The table covers 12 elemental crystals. For each one it lists the density and volume per atom, as calculated in VASP 6.6.1 with LDA.

| crystal | density (g/cm³) | volume per atom (Å³) |
|---|---|---|
| Tl (hcp) | 12.42 | 27.3 |
| Pt (Pm-3n) | 21.10 | 15.3 |
| Tl (fcc) | 12.47 | 27.2 |
| Ba (diamond) | 4.47 | 51.0 |
| Hf (I4/mmm) | 14.30 | 20.7 |
| I (Fmmm) | 6.00 | 35.1 |
| Sn (I4/mmm) | 7.64 | 25.8 |
| Sr (I4_1/amd) | 3.04 | 47.8 |
| Br (I4/mmm) | 5.02 | 26.4 |
| K (bcc) | 1.01 | 64.4 |
| Fe (Pm-3m) | 8.09 | 11.5 |
| Ir (I4/mmm) | 22.56 | 14.1 |

Here volume per atom and density tend to go in opposite directions: where the volume per atom is larger, the density is mostly lower. The tendency does not hold everywhere. Take Hf and Fe: Hf has the larger volume per atom, 20.7 Å³ against 11.5 Å³, but its density of 14.30 g/cm³ is higher than the 8.09 g/cm³ of Fe. For Hf the volume per atom is larger than for Fe, but the atoms are also heavier, at 178.49 u on average against 55.84 u. Because density is mean atomic mass over volume per atom, the heavier atoms explain why Hf is the denser of the two. The density runs from 1.01 g/cm³ for K up to 22.56 g/cm³ for Ir.